The table lists the outward shift of the neighbours, defect formation energy and density of states near the Fermi level of 10 point defects in crystals that contain platinum, all calculated with PBE+D3(BJ) in VASP.

| crystal | crystal structure | defect | mean outward shift of neighbours (Å) | defect formation energy (eV) | DOS within 0.4 eV of the Fermi level (states/eV per atom) |
|---|---|---|---|---|---|
| TaPt3Se7S | P3m1 | Pt vacancy (site 2 of 3), cell of 35 atoms | 0.004 | 3.2 | 0.490 |
| TiPtSe4 | P-3m1 | Se vacancy (next to 3 Pt), cell of 23 atoms | 0.008 | 1.9 | 0.385 |
| Pt3Te2Se3S | P3m1 | Pt vacancy (next to 6 Se), cell of 35 atoms | 0.130 | 2.8 | 0.380 |
| Pt2TeSe2S | Pm | Pt vacancy (next to 2 S, 3 Se and 1 Te), cell of 23 atoms | 0.096 | 1.9 | 0.346 |
| TiPt3Se7S | Pm | Se vacancy (site 5 of 7), cell of 23 atoms | 0.028 | 2.0 | 0.329 |
| Pt4Te3Se5 | P3m1 | Pt-on-Te antisite (site 2 of 3), cell of 36 atoms | -0.100 | 1.2 | 0.309 |
| PtSnSe4 | P-3m1 | Sn-on-Se antisite (next to 3 Sn), cell of 24 atoms | 0.027 | 1.0 | 0.295 |
| PtSeS | C2/m | Se vacancy, cell of 35 atoms | -0.026 | 2.0 | 0.244 |
| Pt3SeS5 | P3m1 | S vacancy (site 3 of 5), cell of 35 atoms | 0.036 | 2.1 | 0.220 |
| HfPtSe3S | P3m1 | Pt-on-Hf antisite, cell of 24 atoms | -0.078 | 4.2 | 0.184 |

We see no clear link between the defect formation energy and the density of states near the Fermi level here. The mean defect formation energy comes to 2.6 eV for the 7 crystals that contain sulfur, against 1.4 eV for the rest. We find the highest defect formation energy for the Pt-on-Hf antisite in HfPtSe3S, at 4.2 eV, and the lowest defect formation energy for the Sn-on-Se antisite in PtSnSe4, at 1.0 eV.